## Calculated band gaps of crystals that contain zinc

Calculated values of band gaps for 12 crystals that contain zinc follow. Method: PBE0@PBE. Program: GPAW. Geometries come from an earlier relaxation with r2SCAN. Mean atomic mass is taken from the formula, not from the calculations.

```
crystal,mean atomic mass (u),band gap (eV)
Zn4Si3GeN8 (P1),33.15,5.3
Zn2Cd4Te5Se (Pmm2),108.11,2.1
CaZn3O4 (Amm2),37.53,3.6
MgZn3O4 (Amm2),35.56,3.9
ZnHgS2 (P6_3mc),82.52,2.1
Mg2ZnCdHg2Te6 (Pmn2_1),116.10,2.1
ZnCd2Br4F2 (Pmmm),71.98,3.6
Zn3CdO4 (P-4m2),46.57,2.5
Hf2ZnO5 (Cmcm),62.79,6.6
ZnO (rock salt),40.69,3.4
Mg3Zn2CdO6 (P3m1),34.34,3.2
CaZnSi2O6 (C2/c),25.76,7.1
```

The mean band gap is 2.7 eV among the 5 crystals that contain cadmium and 4.6 eV among the others. A larger band gap mostly goes with a lower mean atomic mass in this table. Hf2ZnO5 has a larger band gap than Mg3Zn2CdO6 (6.6 eV against 3.2 eV). Its mean atomic mass is nevertheless higher: 62.79 u against 34.34 u.